The following table holds the density of states near the Fermi level and work function of 9 films with (001) faces. All values come from calculations with r2SCAN+rVV10 in VASP. We take the crystal structures as relaxed with PBEsol and do not relax them again.

```json
[
  {"crystal": "Li2Pt3B(001)", "crystal structure": "P4_332", "film": "6.8 Å", "DOS within 0.2 eV of the Fermi level (states/eV per atom)": 0.3, "work function (eV)": 4.586},
  {"crystal": "YSb(001)", "crystal structure": "rock salt", "film": "18.4 Å", "DOS within 0.2 eV of the Fermi level (states/eV per atom)": 0.1, "work function (eV)": 4.257},
  {"crystal": "VNi2(001)", "crystal structure": "Immm", "film": "15.0 Å", "DOS within 0.2 eV of the Fermi level (states/eV per atom)": 1.1, "work function (eV)": 5.013},
  {"crystal": "Hf2NbN3(001)", "crystal structure": "Cmcm", "film": "8.9 Å", "DOS within 0.2 eV of the Fermi level (states/eV per atom)": 0.4, "work function (eV)": 2.348},
  {"crystal": "PtMo(001)", "crystal structure": "Pmma", "film": "4.9 Å", "DOS within 0.2 eV of the Fermi level (states/eV per atom)": 0.8, "work function (eV)": 5.167},
  {"crystal": "ReTe2(001)", "crystal structure": "–", "film": "13 Å, Te at the surface", "DOS within 0.2 eV of the Fermi level (states/eV per atom)": 0.5, "work function (eV)": 4.746},
  {"crystal": "Pd3B(001)", "crystal structure": "Pnma", "film": "9.7 Å", "DOS within 0.2 eV of the Fermi level (states/eV per atom)": 0.4, "work function (eV)": 5.008},
  {"crystal": "Al2Cu(001)", "crystal structure": "P2/m", "film": "19.6 Å", "DOS within 0.2 eV of the Fermi level (states/eV per atom)": 0.3, "work function (eV)": 4.374},
  {"crystal": "CuS2(001)", "crystal structure": "Pa-3", "film": "8.6 Å", "DOS within 0.2 eV of the Fermi level (states/eV per atom)": 0.6, "work function (eV)": 5.321}
]
```

VNi2(001) gives the highest density of states near the Fermi level, 1.1 states/eV per atom. At the other end, YSb(001) gives 0.1 states/eV per atom. Crystals with a larger work function mostly have a higher density of states near the Fermi level as well.

A case that does not fit is the comparison of Li2Pt3B(001) (work function 4.586 eV, density of states near the Fermi level 0.3 states/eV per atom) with Hf2NbN3(001) (work function 2.348 eV, density of states near the Fermi level 0.4 states/eV per atom), where the larger work function is accompanied by a lower density of states near the Fermi level. The work function barely separates VNi2(001) (5.013 eV) from Pd3B(001) (5.008 eV), while the density of states near the Fermi level does: 1.1 states/eV per atom against 0.4 states/eV per atom.